## Computed electron affinity, ionisation energy and band gap of films that contain oxygen

The table lists electron affinity, ionisation energy and band gap for 11 films that contain oxygen, calculated at the HSE06@PBE level with GPAW. All crystal structures are those relaxed with r2SCAN before the present runs.

| crystal | crystal structure | film | electron affinity (eV) | ionisation energy (eV) | band gap (eV) |
|---|---|---|---|---|---|
| BeO(001) | P4_2/mnm | 10.8 Å | 1.2 | 8.316 | 7.11 |
| SrWO4(001) | I4_1/a | 8.9 Å | 2.2 | 8.434 | 6.24 |
| MgSiO3(11-20) | R3c | 9.7 Å | 2.3 | 7.759 | 5.47 |
| LuPO4(110) | I4_1/amd | 9.6 Å | 2.3 | 8.828 | 6.48 |
| Al2O3(11-20) | R3m | 4.5 Å | 3.0 | 7.694 | 4.67 |
| MgZn2O3(010) | Imm2 | 4.8 Å | 3.7 | 7.275 | 3.56 |
| In2O3(0001) | R-3c | 4.9 Å | 4.1 | 6.681 | 2.60 |
| MgTaNbO6(100) | P-42_1m | 9.5 Å | 4.3 | 9.141 | 4.84 |
| SiGeO4(001) | P-42_1m | 16.7 Å | 4.8 | 7.687 | 2.92 |
| GaInO3(11-20) | R3c | 5.3 Å | 5.2 | 7.972 | 2.76 |
| KAlMo2O8(10-10) | P-3m1 | 9.7 Å | 5.5 | 7.640 | 2.12 |

The ionisation energy ranges from 6.681 eV for In2O3(0001) to 9.141 eV for MgTaNbO6(100). As a rule, though not strictly, ionisation energies and band gaps rise together in this table. Compare MgTaNbO6(100) with BeO(001): the ionisation energy is 9.141 eV against 8.316 eV, while the band gap is 4.84 eV against 7.11 eV, so the band gap of MgTaNbO6(100) is smaller despite its higher ionisation energy. MgSiO3(11-20) and SiGeO4(001) have nearly the same ionisation energy (7.759 eV and 7.687 eV) but clearly different band gaps (5.47 eV and 2.92 eV).